The formation energy and mean nearest-neighbour distance shown in the table for 9 crystals of space group Cm are not measured but computed, using PET-OMAD-S as implemented in UPET. The column for mean atomic mass stands apart from the rest, because it is determined by the formula rather than obtained from the calculations.

| crystal | formation energy (eV/atom) | mean nearest-neighbour distance (Å) | mean atomic mass (u) |
|---|---|---|---|
| Y2ScAl8InN12 | −1.3997 | 1.94 | 30.06 |
| Al2Ga2PN3 | −0.6831 | 1.98 | 33.30 |
| Mg3ZnS4 | −1.2650 | 2.38 | 33.32 |
| Ti5Se3S | −1.2156 | 2.50 | 56.48 |
| Al4SbAs3 | −0.3341 | 2.48 | 56.81 |
| ScIn5N6 | −0.3039 | 2.14 | 58.59 |
| Al2Ga3As5 | −0.3557 | 2.45 | 63.77 |
| TaAl7CuW2 | −0.1581 | 2.62 | 72.82 |
| ScNbSiGeTe8 | −0.3764 | 2.71 | 104.95 |

Crystals with a higher formation energy tend to have a higher mean atomic mass as well, although this is a tendency rather than a strict rule. A counterexample is provided by ScIn5N6, whose formation energy of −0.3039 eV/atom is higher than the −0.3764 eV/atom of ScNbSiGeTe8, while its mean atomic mass (58.59 u) is nevertheless lower than the 104.95 u of ScNbSiGeTe8. TaAl7CuW2 stands out with a formation energy of −0.1581 eV/atom, the highest in the table, while the formation energy of Y2ScAl8InN12, at −1.3997 eV/atom, is the lowest.